Mean nearest-neighbour distance, density and maximum zone-centre phonon frequency without LO shift for a set of crystals of two elements

Below are the mean nearest-neighbour distance, density and maximum zone-centre phonon frequency without LO shift of 20 crystals of two elements. All values come from calculations with PBE in VASP 6.6.1.

```json
[
  {"crystal": "HfTa (P4/mmm)", "mean nearest-neighbour distance (Å)": 2.96, "density (g/cm³)": 14.690, "max. phonon at Γ, no LO shift (cm⁻¹)": 94},
  {"crystal": "AgSn (Pmmn)", "mean nearest-neighbour distance (Å)": 3.00, "density (g/cm³)": 8.335, "max. phonon at Γ, no LO shift (cm⁻¹)": 120},
  {"crystal": "AgW (CsCl type)", "mean nearest-neighbour distance (Å)": 2.79, "density (g/cm³)": 14.553, "max. phonon at Γ, no LO shift (cm⁻¹)": 154},
  {"crystal": "ZnIn (WC type)", "mean nearest-neighbour distance (Å)": 2.94, "density (g/cm³)": 6.716, "max. phonon at Γ, no LO shift (cm⁻¹)": 156},
  {"crystal": "TaNb (Cmmm)", "mean nearest-neighbour distance (Å)": 2.87, "density (g/cm³)": 12.483, "max. phonon at Γ, no LO shift (cm⁻¹)": 164},
  {"crystal": "Pd2Pt (I4/mmm)", "mean nearest-neighbour distance (Å)": 2.79, "density (g/cm³)": 14.689, "max. phonon at Γ, no LO shift (cm⁻¹)": 188},
  {"crystal": "FeAg (P4/mmm)", "mean nearest-neighbour distance (Å)": 2.72, "density (g/cm³)": 9.038, "max. phonon at Γ, no LO shift (cm⁻¹)": 212},
  {"crystal": "PbCl2 (rutile)", "mean nearest-neighbour distance (Å)": 2.92, "density (g/cm³)": 4.463, "max. phonon at Γ, no LO shift (cm⁻¹)": 225},
  {"crystal": "MgW2 (cubic Laves)", "mean nearest-neighbour distance (Å)": 2.84, "density (g/cm³)": 11.861, "max. phonon at Γ, no LO shift (cm⁻¹)": 227},
  {"crystal": "NiMo (P4/mmm)", "mean nearest-neighbour distance (Å)": 2.64, "density (g/cm³)": 9.719, "max. phonon at Γ, no LO shift (cm⁻¹)": 234},
  {"crystal": "AlIr (CsCl type)", "mean nearest-neighbour distance (Å)": 2.61, "density (g/cm³)": 13.269, "max. phonon at Γ, no LO shift (cm⁻¹)": 280},
  {"crystal": "Co2Pd (CdI2 type)", "mean nearest-neighbour distance (Å)": 2.49, "density (g/cm³)": 9.875, "max. phonon at Γ, no LO shift (cm⁻¹)": 280},
  {"crystal": "InS (I4/mcm)", "mean nearest-neighbour distance (Å)": 2.72, "density (g/cm³)": 4.620, "max. phonon at Γ, no LO shift (cm⁻¹)": 321},
  {"crystal": "PdP2 (C2/c)", "mean nearest-neighbour distance (Å)": 2.27, "density (g/cm³)": 5.450, "max. phonon at Γ, no LO shift (cm⁻¹)": 443},
  {"crystal": "BeNi (CsCl type)", "mean nearest-neighbour distance (Å)": 2.26, "density (g/cm³)": 6.312, "max. phonon at Γ, no LO shift (cm⁻¹)": 480},
  {"crystal": "MgF2 (P4_2/mnm)", "mean nearest-neighbour distance (Å)": 2.01, "density (g/cm³)": 3.058, "max. phonon at Γ, no LO shift (cm⁻¹)": 493},
  {"crystal": "In2O3 (Pbcn)", "mean nearest-neighbour distance (Å)": 2.17, "density (g/cm³)": 7.172, "max. phonon at Γ, no LO shift (cm⁻¹)": 577},
  {"crystal": "Ga2O3 (R-3c)", "mean nearest-neighbour distance (Å)": 1.95, "density (g/cm³)": 6.159, "max. phonon at Γ, no LO shift (cm⁻¹)": 643},
  {"crystal": "SiC (P-6m2)", "mean nearest-neighbour distance (Å)": 1.77, "density (g/cm³)": 3.005, "max. phonon at Γ, no LO shift (cm⁻¹)": 858},
  {"crystal": "SiO2 (P3_221)", "mean nearest-neighbour distance (Å)": 1.63, "density (g/cm³)": 2.476, "max. phonon at Γ, no LO shift (cm⁻¹)": 1137}
]
```

No crystal in the table has a maximum zone-centre phonon frequency without LO shift above that of SiO2, which is 1137 cm⁻¹, and none has one below that of HfTa, which is 94 cm⁻¹. The mean nearest-neighbour distance mostly runs against the maximum zone-centre phonon frequency without LO shift: crystals with a higher maximum zone-centre phonon frequency without LO shift generally show a smaller mean nearest-neighbour distance.

Compare PbCl2 with AgW: the maximum zone-centre phonon frequency without LO shift is higher for PbCl2 (225 cm⁻¹) than for AgW (154 cm⁻¹), while the mean nearest-neighbour distance of PbCl2 (2.92 Å) is larger than that of AgW (2.79 Å). This is an exception to the tendency. Another case is MgW2 against FeAg. With 227 cm⁻¹, MgW2 has a higher maximum zone-centre phonon frequency without LO shift than FeAg, which has 212 cm⁻¹. Even so, the mean nearest-neighbour distance of MgW2, 2.84 Å, is larger than that of FeAg, 2.72 Å. Among the crystals, 3 contain oxygen. Their mean maximum zone-centre phonon frequency without LO shift is 786 cm⁻¹, while the other crystals have a mean of 290 cm⁻¹.